# Calculated mean nearest-neighbour distance, density and formation energy of crystals of space group P3m1 that contain tellurium

Calculated values of mean nearest-neighbour distance, density and formation energy are reported here for 18 crystals of space group P3m1 that contain tellurium. They were obtained with GPAW 26.7.0 at the PBE level. We note that the mean atomic mass follows from the composition and was not computed.

| crystal | mean atomic mass (u) | mean nearest-neighbour distance (Å) | density (g/cm³) | formation energy (eV/atom) |
|---|---|---|---|---|
| Hg4Te3Se | 158 | 2.8167 | 7.439 | -0.1961 |
| Hg3TeSeS | 140 | 2.7008 | 7.395 | -0.1824 |
| CdHg2Te2S | 133 | 2.7333 | 6.723 | -0.2881 |
| ZnCd3Hg2Te6 | 131 | 2.8162 | 6.192 | -0.3585 |
| Cd3HgTe2Se2 | 119 | 2.7441 | 6.003 | -0.4588 |
| MgHgTeSe | 108 | 2.6830 | 5.538 | -0.5858 |
| MgCd2Te3 | 105 | 2.8357 | 4.947 | -0.5998 |
| Cd8TeSe7 | 99 | 2.6886 | 5.406 | -0.6019 |
| CuSbTeSe | 98 | 2.6522 | 6.261 | -0.0472 |
| MgZnCdTe3 | 97 | 2.7506 | 4.883 | -0.5858 |
| Zn4Hg4TeSe3S4 | 97 | 2.4584 | 6.243 | -0.4326 |
| Zn2CdTe2Se | 96 | 2.6134 | 5.433 | -0.4945 |
| Cd4TeSe2S | 96 | 2.6596 | 5.288 | -0.5702 |
| LiInTe2 | 94 | 2.7536 | 4.629 | -0.5736 |
| NiPdTeSe | 93 | 2.6148 | 8.233 | -0.2407 |
| Zn4Te2SeS | 78 | 2.4858 | 5.113 | -0.5602 |
| Zn4TeSe3 | 78 | 2.5037 | 5.201 | -0.6266 |
| Zn6TeSe2S3 | 65 | 2.4141 | 4.711 | -0.6846 |

The mean nearest-neighbour distance ranges from 2.4141 Å for Zn6TeSe2S3 to 2.8357 Å for MgCd2Te3. The mean atomic mass and the mean nearest-neighbour distance are positively correlated in this set, in that a higher mean atomic mass usually goes together with a larger mean nearest-neighbour distance.

A comparison of MgHgTeSe and LiInTe2 runs against this tendency. MgHgTeSe has the higher mean atomic mass of the two (108 u against 94 u), while its mean nearest-neighbour distance (2.6830 Å) is smaller than that of LiInTe2 (2.7536 Å). Another such case involves Hg3TeSeS and MgCd2Te3. Here Hg3TeSeS has the higher mean atomic mass (140 u versus 105 u), whereas its mean nearest-neighbour distance (2.7008 Å) is smaller than that of MgCd2Te3 (2.8357 Å).

Volumes obtained with PBE tend to be somewhat larger than measured values, so the corresponding densities are slightly underestimated.